Table of surface energy and work function for films that contain lanthanum

The surface energy and work function in this table belong to 10 films that contain lanthanum and result from calculations with PBEsol in VASP.

```
crystal         crystal structure    film  surface energy (J/m²)  work function (eV)
LaNi2B2C(100)              I4/mmm   5.6 Å                  1.960               3.862
LaNiSi2(001)                 Cmcm   6.1 Å                  1.553               3.839
LaRhSi3(100)                 I4mm  12.7 Å                  1.345               3.950
La2CuO4(100)               I4/mmm   5.9 Å                  1.096               4.334
LaBiSe2O(100)              P4/nmm   6.2 Å                  0.694               3.569
La3Sc(100)                   Imm2   3.6 Å                  1.037               2.741
LaIrP(110)                 I4_1md   4.4 Å                  1.222               2.946
RbLi4La(11-20)             P6/mmm   7.8 Å                  0.288               2.704
LaTe2(100)                   Pma2  20.3 Å                  0.680               4.457
LaBi2(110)                   Cmce   4.6 Å                  0.522               4.077
```

The surface energy and the work function show no clear relation in this table.